# Data for crystals that contain nickel: calculated degree of spin polarisation near the Fermi level and net spin moment per atom

We calculated the degree of spin polarisation near the Fermi level and net spin moment per atom of 10 crystals that contain nickel with PBE. The calculations were run in Quantum ESPRESSO, and the results are collected in the table below.

| crystal | structure | degree of spin polarisation (%) | net moment per atom (μB) |
|---|---|---|---|
| CoNi2Cu4 | Imm2 | 60.52 | 0.3 |
| Fe2Ni3Pt3 | Cmmm | 54.14 | 1.2 |
| FeNiH4 | Cmmm | 72.96 | 0.4 |
| Co4Ni3Mo | P-4m2 | 66.31 | 0.7 |
| CoNi2Ir3Si3 | P3m1 | 25.94 | 0.3 |
| NiPt | P2 | 60.41 | 0.5 |
| Ni2Cu | I4/mmm | 72.21 | 0.3 |
| Fe2NiPt | P2/m | 59.63 | 1.6 |
| NiCu | C2/m | 48.97 | 0.1 |
| CoNi2Cu | P4mm | 67.67 | 0.7 |

In this table the degree of spin polarisation near the Fermi level and the net spin moment per atom show no clear relation to each other. Of the crystals listed, Fe2NiPt has the largest net spin moment per atom, at 1.6 μB, and NiCu has the smallest net spin moment per atom, at 0.1 μB.